Using vdW-DF-cx as implemented in SIESTA 5.4.2, the band gap and mean nearest-neighbour distance of 9 sheets that contain germanium were calculated. The results are shown below.

```
crystal              form  band gap (eV)  mean nearest-neighbour distance (Å)
GeTeSe       single layer           0.00                                 2.70
ScGeSbSe4    single layer           0.00                                 2.71
GeSe         single layer           1.25                                 2.58
GeSn3O4      single layer           2.40                                 2.15
GeSb2Te2Se2  single layer           0.19                                 2.88
Ge3Pb5Se8    single layer           1.25                                 2.72
GeSb2Te3Se       2 layers           0.00                                 2.95
Ge3PbSe4     single layer           1.24                                 2.62
GeSnSe4      single layer           0.29                                 2.64
```

- Taken as a whole, the table shows a tendency for the band gap to be smaller in crystals whose mean nearest-neighbour distance is larger.
- Not every pair follows the pattern. For Ge3Pb5Se8 and GeSnSe4, the mean nearest-neighbour distances are 2.72 Å and 2.64 Å, so Ge3Pb5Se8 has the larger mean nearest-neighbour distance, yet the band gaps are 1.25 eV and 0.29 eV, and the band gap of Ge3Pb5Se8 is the larger one.
- Likewise, GeSb2Te2Se2 has a larger mean nearest-neighbour distance than GeTeSe (2.88 Å and 2.70 Å), and yet the band gap of GeSb2Te2Se2, 0.19 eV, is larger than that of GeTeSe, 0.00 eV.
- Among the 3 crystals that contain tellurium, the band gap averages 0.06 eV, while the others average 1.07 eV.